The table lists mean nearest-neighbour distance and Debye temperature for 13 crystals of three elements. I calculated every value with PET-OMat-S+D3(BJ), running UPET 0.3.1.

```
crystal      structure  mean nearest-neighbour distance (Å)  elastic Debye temperature (K)
Si5SnN8             Pm                               1.7519                          692.1
ScInN2            Pmmn                               2.2464                          593.6
InAlN2            P3m1                               1.9544                          542.4
Zr3Ge3N8          Imm2                               1.9705                          515.3
YInN2             R-3m                               2.3775                          514.5
Li3NbO4           Pnma                               1.8953                          415.6
ZrPtSi    half-Heusler                               2.6269                          333.1
TiCoBi    half-Heusler                               2.5793                          328.4
TiPtGe    half-Heusler                               2.5665                          286.3
Ga2Te2Se            Cc                               2.4901                          200.4
K8Se3S           Pm-3m                               3.2340                          177.9
Hg2SeS           P-4m2                               2.5996                          158.3
ZnHg4Te5          Imm2                               2.7584                          142.7
```

Broadly speaking, a crystal with a larger mean nearest-neighbour distance has a lower Debye temperature, but the pattern is not strict. Against this, ScInN2 has a larger mean nearest-neighbour distance than Li3NbO4 (2.2464 Å against 1.8953 Å), while its Debye temperature is higher: 593.6 K against 415.6 K. The largest mean nearest-neighbour distance belongs to K8Se3S (3.2340 Å), while Si5SnN8 has the smallest (1.7519 Å).